### Table of maximum zone-centre phonon frequencies without LO shift for crystals that contain ruthenium

This table lists the maximum zone-centre phonon frequencies without LO shift of 10 crystals that contain ruthenium, which I calculated with MACE-MPA-0 in MACE 0.3.16. The mean atomic mass is not a result of the calculations. It follows directly from each formula.

```
crystal,structure,mean atomic mass (u),"max. phonon at Γ, no LO shift (cm⁻¹)"
Sr2RuSnO6,Fm-3m,49.1,765.85
Ta3Ru5W2,P4/mmm,141.6,156.88
TiTaRu2,P4/mmm,107.7,269.16
CoRu3Si2Ge2,Pm,70.4,339.09
Sr3Ru2SnO9,P4/mmm,48.5,734.91
GdRu3Si2,P6/mmm,86.1,392.79
HfRuPb2O6,C2/m,79.0,715.03
RuSnPb2O6,P4/mmm,73.0,703.79
PtRu3Si2Ge2,Amm2,87.5,274.79
Al3NiIrRu,P4mm,72.2,360.06
```

I find the highest maximum zone-centre phonon frequency without LO shift for Sr2RuSnO6 (765.85 cm⁻¹) and the lowest maximum zone-centre phonon frequency without LO shift for Ta3Ru5W2 (156.88 cm⁻¹). Most crystals with a higher maximum zone-centre phonon frequency without LO shift come out with a lower mean atomic mass. Compare HfRuPb2O6 with CoRu3Si2Ge2. With 715.03 cm⁻¹ against 339.09 cm⁻¹, HfRuPb2O6 has a higher maximum zone-centre phonon frequency without LO shift, yet its mean atomic mass of 79.0 u is higher than the 70.4 u of CoRu3Si2Ge2. For the 4 crystals that contain oxygen, the maximum zone-centre phonon frequency without LO shift averages 729.89 cm⁻¹, against 298.80 cm⁻¹ for the remaining ones.